**Volume per atom, Fermi velocity and density of states near the Fermi level for crystals of two elements**

Calculated volume per atom, Fermi velocity and density of states near the Fermi level for 13 crystals of two elements are given in the table. The calculations used mBEEF as implemented in VASP.

<table>
<tr><th>crystal</th><th>volume per atom (Å³)</th><th>mean Fermi velocity (×10⁵ m/s)</th><th>DOS within 0.2 eV of the Fermi level (states/eV per atom)</th></tr>
<tr><td>HgSe (rock salt)</td><td>23.619</td><td>6.265</td><td>0.525</td></tr>
<tr><td>PdGe (zinc blende)</td><td>21.591</td><td>9.323</td><td>0.455</td></tr>
<tr><td>InAu3 (Cu3Au type)</td><td>17.874</td><td>12.515</td><td>0.294</td></tr>
<tr><td>NbMo (Cmmm)</td><td>16.297</td><td>8.067</td><td>0.585</td></tr>
<tr><td>NbW (Cmmm)</td><td>16.267</td><td>8.246</td><td>0.563</td></tr>
<tr><td>InPd3 (Cu3Au type)</td><td>15.814</td><td>3.724</td><td>0.782</td></tr>
<tr><td>TaP (rock salt)</td><td>15.655</td><td>7.687</td><td>0.641</td></tr>
<tr><td>VMo3 (Immm)</td><td>14.778</td><td>6.840</td><td>0.492</td></tr>
<tr><td>TiRh (P4/mmm)</td><td>14.559</td><td>3.706</td><td>1.087</td></tr>
<tr><td>PtRu (CsCl type)</td><td>14.293</td><td>4.238</td><td>1.345</td></tr>
<tr><td>VMo (CsCl type)</td><td>14.149</td><td>7.057</td><td>0.644</td></tr>
<tr><td>CuPt (CsCl type)</td><td>12.983</td><td>3.045</td><td>1.195</td></tr>
<tr><td>FeCo (CsCl type)</td><td>11.379</td><td>5.944</td><td>0.396</td></tr>
</table>

Crystals with a higher Fermi velocity tend to have a lower density of states near the Fermi level, although the trend is not strict. Compare NbMo with FeCo. The Fermi velocity is 8.067 ×10⁵ m/s for NbMo and 5.944 ×10⁵ m/s for FeCo, so it is higher for NbMo, yet the density of states near the Fermi level of NbMo, 0.585 states/eV per atom, is higher than the 0.396 states/eV per atom of FeCo.

TaP and HgSe form a further exception: TaP has the higher Fermi velocity (7.687 ×10⁵ m/s against 6.265 ×10⁵ m/s), yet its density of states near the Fermi level of 0.641 states/eV per atom is higher than the 0.525 states/eV per atom of HgSe. Of the crystals listed, InAu3 has the highest Fermi velocity, at 12.515 ×10⁵ m/s, while CuPt has the lowest, at 3.045 ×10⁵ m/s.